For 9 crystals that contain arsenic we calculated the volume per atom and maximum zone-centre phonon frequency without LO shift with MACE-MPA-0 in MACE 0.3.16, and the table collects the results.

| crystal | structure | volume per atom (Å³) | max. phonon at Γ, no LO shift (cm⁻¹) |
|---|---|---|---|
| B2AsP | P-4m2 | 12.72 | 576 |
| AlIn6As7 | Cm | 28.69 | 328 |
| In3AsP2 | P3m1 | 27.63 | 322 |
| CoPtAsP | Pmm2 | 15.08 | 296 |
| In2AsP | R3m | 28.14 | 290 |
| In4SbAs2P | Pmm2 | 30.27 | 283 |
| MnCd3As2I2 | P3m1 | 33.83 | 253 |
| SrLa3As3S | P-6m2 | 33.65 | 246 |
| Ga3InSb3As | Amm2 | 30.05 | 206 |

In general, a larger volume per atom comes with a lower maximum zone-centre phonon frequency without LO shift in this table, with some exceptions. AlIn6As7 and CoPtAsP go against the trend. AlIn6As7 has the larger volume per atom of the two (28.69 Å³ versus 15.08 Å³), but its maximum zone-centre phonon frequency without LO shift of 328 cm⁻¹ is higher than the 296 cm⁻¹ we get for CoPtAsP.